Comparing films with (100) faces that contain oxygen by mean nearest-neighbour distance, ionisation energy and band gap

Here are 14 films with (100) faces that contain oxygen, each with its mean nearest-neighbour distance, ionisation energy and band gap as calculated using r2SCAN in the unnamed code.

| crystal | crystal structure | film | mean nearest-neighbour distance (Å) | ionisation energy (eV) | band gap (eV) |
|---|---|---|---|---|---|
| BAsO4(100) | I-4 | 4.6 Å | 1.480 | 6.772 | 3.4 |
| TiO2(100) | C2/m | 17.3 Å | 1.843 | 7.783 | 3.2 |
| GeO2(100) | rutile | 13.3 Å | 1.854 | 8.748 | 2.8 |
| ZrGeO4(100) | C2/m | 5.6 Å | 1.871 | 6.759 | 4.2 |
| HfGeO4(100) | Cmmm | 6.6 Å | 1.877 | 8.416 | 2.3 |
| KNa2AsO4(100) | I-42m | 8.6 Å | 1.953 | 6.548 | 3.9 |
| LaTaO4(100) | I-4m2 | 4.0 Å | 1.969 | 6.832 | 4.6 |
| Mg2SnO4(100) | Pbam | 10.4 Å | 1.996 | 6.832 | 2.4 |
| LiLaTiO4(100) | P4/nmm | 9.4 Å | 2.017 | 5.156 | 2.7 |
| Sr2TaGaO6(100) | I4/m | 8.3 Å | 2.020 | 6.054 | 3.6 |
| Pb3O4(100) | Pbam | 13.6 Å | 2.219 | 6.270 | 1.6 |
| Bi2SO2(100) | Pnnm | 5.7 Å | 2.280 | 5.413 | 1.5 |
| Ca4P2O(100) | I4/mmm | 4.5 Å | 2.534 | 3.156 | 1.4 |
| LaClO(100) | P4/nmm | 8.3 Å | 2.548 | 6.002 | 4.7 |

LaClO(100) has the largest mean nearest-neighbour distance in the table, 2.548 Å, and BAsO4(100) the smallest mean nearest-neighbour distance, 1.480 Å. On the whole, crystals with a higher ionisation energy have a smaller mean nearest-neighbour distance, though the rule is not strict. The trend is not without exceptions. The ionisation energy of HfGeO4(100) is higher than that of BAsO4(100), 8.416 eV compared with 6.772 eV, but the mean nearest-neighbour distance of HfGeO4(100) is larger: 1.877 Å against 1.480 Å.